9 crystals that contain titanium. Columns: density and mean nearest-neighbour distance. Values calculated with SCAN, run in GPAW.

| crystal | structure | density (g/cm³) | mean nearest-neighbour distance (Å) |
|---|---|---|---|
| TiH2 | fluorite | 3.90 | 1.90 |
| TiO2 | P4_2/mnm | 4.25 | 1.95 |
| TiC | rock salt | 4.92 | 2.16 |
| PbTiO3 | P4mm | 7.68 | 1.98 |
| TiRu | CsCl type | 8.63 | 2.65 |
| TiInAu | half-Heusler | 9.81 | 2.70 |
| TiAlAgIr | F-43m | 10.42 | 2.69 |
| TiIrAs | half-Heusler | 10.43 | 2.53 |
| TiAu | CsCl type | 11.97 | 2.80 |

The highest density belongs to TiAu (11.97 g/cm³) and the lowest to TiH2 (3.90 g/cm³). Where the mean nearest-neighbour distance is larger, the density is mostly higher too. Counterexample: mean nearest-neighbour distance of TiInAu is larger than that of TiIrAs (2.70 Å, 2.53 Å), yet the density of TiInAu is lower (9.81 g/cm³, 10.43 g/cm³). Pair TiO2/PbTiO3. Mean nearest-neighbour distance: 1.95 Å/1.98 Å, nearly equal. Density: 4.25 g/cm³/7.68 g/cm³, clearly apart.